### Table of maximum zone-centre phonon frequency without LO shift, elastic constant C13, density and elastic constant C12 for crystals that contain silver

The table below lists the maximum zone-centre phonon frequency without LO shift, elastic constant C13, density and elastic constant C12 of 9 crystals that contain silver, as calculated with PET-OMat-S in UPET.

```
crystal,"max. phonon at Γ, no LO shift (cm⁻¹)",C13 (GPa),density (g/cm³),C12 (GPa)
Nb2AgRu3 (R-3m),334.59,139.1,10.24,191.0
NiAg3 (P-6m2),213.68,68.6,9.90,95.0
NiCuAg4Sn2 (P-4m2),169.14,82.8,9.41,57.7
AgPd2Sn2 (P3m1),188.24,70.2,9.20,86.4
LiAgOs2O6 (R32),653.89,137.6,8.92,126.2
CoAg2Sn2 (P-6m2),204.04,57.5,8.80,72.3
Al6Co3AgIr2 (P-3m1),334.83,102.8,8.73,127.9
AlCu3Ag (R3m),312.46,80.5,7.82,97.9
Al3NiAg (P3m1),353.10,58.0,5.24,72.7
```

No crystal in the table exceeded Nb2AgRu3 in elastic constant C12 (191.0 GPa), and none fell below NiCuAg4Sn2 (57.7 GPa). The table showed a tendency for the elastic constant C13 to be higher in crystals where the elastic constant C12 was higher.

This tendency did not hold for NiAg3 and NiCuAg4Sn2. Although NiAg3 had the higher elastic constant C12 (95.0 GPa against 57.7 GPa), its elastic constant C13 of 68.6 GPa was lower than the 82.8 GPa of NiCuAg4Sn2. A mean elastic constant C12 of 72.1 GPa was found for the 3 crystals that contain tin, against 118.5 GPa for the rest.